### Crystals that contain indium: mean nearest-neighbour distance and formation energy

We calculated the mean nearest-neighbour distance and formation energy of 8 crystals that contain indium. The method was LDA, and the program was CP2K. The column for mean atomic mass needs no calculation. The formula of each crystal determines it.

```json
[
  {"crystal": "GaIn4Sb5", "structure": "Imm2", "mean nearest-neighbour distance (Å)": 2.730, "mean atomic mass (u)": 114, "formation energy (eV/atom)": -0.11},
  {"crystal": "Ga3In3Sb2As4", "structure": "Cm", "mean nearest-neighbour distance (Å)": 2.523, "mean atomic mass (u)": 91, "formation energy (eV/atom)": -0.18},
  {"crystal": "In2CuPSe2", "structure": "I-4m2", "mean nearest-neighbour distance (Å)": 2.453, "mean atomic mass (u)": 80, "formation energy (eV/atom)": -0.35},
  {"crystal": "AlIn3P4", "structure": "Amm2", "mean nearest-neighbour distance (Å)": 2.438, "mean atomic mass (u)": 62, "formation energy (eV/atom)": -0.31},
  {"crystal": "AlGaIn2As2P2", "structure": "Cmm2", "mean nearest-neighbour distance (Å)": 2.432, "mean atomic mass (u)": 67, "formation energy (eV/atom)": -0.32},
  {"crystal": "Ga2InN3", "structure": "P-3m1", "mean nearest-neighbour distance (Å)": 2.150, "mean atomic mass (u)": 49, "formation energy (eV/atom)": -0.19},
  {"crystal": "GaIn2N3", "structure": "Cmc2_1", "mean nearest-neighbour distance (Å)": 2.010, "mean atomic mass (u)": 57, "formation energy (eV/atom)": -0.39},
  {"crystal": "InGaZnO4", "structure": "Imma", "mean nearest-neighbour distance (Å)": 2.006, "mean atomic mass (u)": 45, "formation energy (eV/atom)": -1.86}
]
```

The mean nearest-neighbour distance of GaIn4Sb5 is the largest in this set, at 2.730 Å. At the other end, InGaZnO4 has a mean nearest-neighbour distance of 2.006 Å. In this table, mean atomic mass and mean nearest-neighbour distance mostly rise together. A few crystals may depart from this. The trend does not hold for AlGaIn2As2P2 and AlIn3P4. AlGaIn2As2P2 has a higher mean atomic mass than AlIn3P4 (67 u and 62 u). Its mean nearest-neighbour distance of 2.432 Å is still smaller than the 2.438 Å of AlIn3P4.